**Density of states near the Fermi level and work function of films with (010) faces**

The table below lists the density of states near the Fermi level and work function of 10 films with (010) faces. I calculate all values with PBE in CP2K. Before these calculations, PBEsol serves to relax the crystal structures.

| crystal | crystal structure | film | DOS within 0.2 eV of the Fermi level (states/eV per atom) | work function (eV) |
|---|---|---|---|---|
| TiIrO4(010) | Cmmm | 9.7 Å | 0.5 | 5.8 |
| PdPtSi(010) | C2/m | 5.9 Å | 0.3 | 4.9 |
| Ta2VW3(010) | Cmmm | 4.5 Å | 1.3 | 4.8 |
| NiPtSi2(010) | Pmc2_1 | 17.3 Å | 0.4 | 4.8 |
| NbW2SiGe5(010) | Cm | 4.7 Å | 0.6 | 4.4 |
| Pd3P(010) | Pnma | 3.7 Å | 0.8 | 4.4 |
| Al5NiCu2Ag2(010) | Cm | 4.1 Å | 0.6 | 4.4 |
| Ta4VC5(010) | Immm | 4.4 Å | 0.4 | 3.5 |
| Zr4CN3(010) | C2/m | 4.8 Å | 0.6 | 3.4 |
| BaN2(010) | C2/c | 6.5 Å | 0.5 | 1.9 |

Here the work function and the density of states near the Fermi level seem unrelated, at least in any way the table makes clear. The work function ranges from 1.9 eV for BaN2(010) up to 5.8 eV for TiIrO4(010).